Calculations with PET-OMat-S in UPET gave the density and mean nearest-neighbour distance of 9 crystals that contain cadmium, which are collected in the table below. The mean atomic mass did not come from the calculations. It was obtained directly from the formula of each crystal.

| crystal | mean atomic mass (u) | density (g/cm³) | mean nearest-neighbour distance (Å) |
|---|---|---|---|
| MgZn3Cd2O6 (P3m1) | 45.10 | 5.42 | 2.026 |
| ZnCdO2 (Pmn2_1) | 52.45 | 6.02 | 2.051 |
| Ga2Cd4O7 (P6_3/mmc) | 53.93 | 6.25 | 2.118 |
| Be3CdSeS3 (R3m) | 39.32 | 3.71 | 2.189 |
| Cd3CoO4 (Pm-3m) | 57.52 | 7.41 | 2.345 |
| ZnCdSe2 (Cm) | 83.93 | 5.23 | 2.539 |
| MgZnCd2Se4 (P1) | 78.80 | 4.76 | 2.564 |
| MgCd3Te4 (Cmmm) | 108.99 | 6.38 | 3.038 |
| BaCd (CsCl type) | 124.87 | 5.32 | 3.699 |

- The mean nearest-neighbour distance ranged from 2.026 Å for MgZn3Cd2O6 to 3.699 Å for BaCd.
- The mean nearest-neighbour distance and the mean atomic mass generally rose together: a larger mean nearest-neighbour distance mostly went with a higher mean atomic mass.
- Compared with ZnCdO2, Be3CdSeS3 had a larger mean nearest-neighbour distance, 2.189 Å against 2.051 Å, and yet a lower mean atomic mass, 39.32 u against 52.45 u, contrary to the tendency.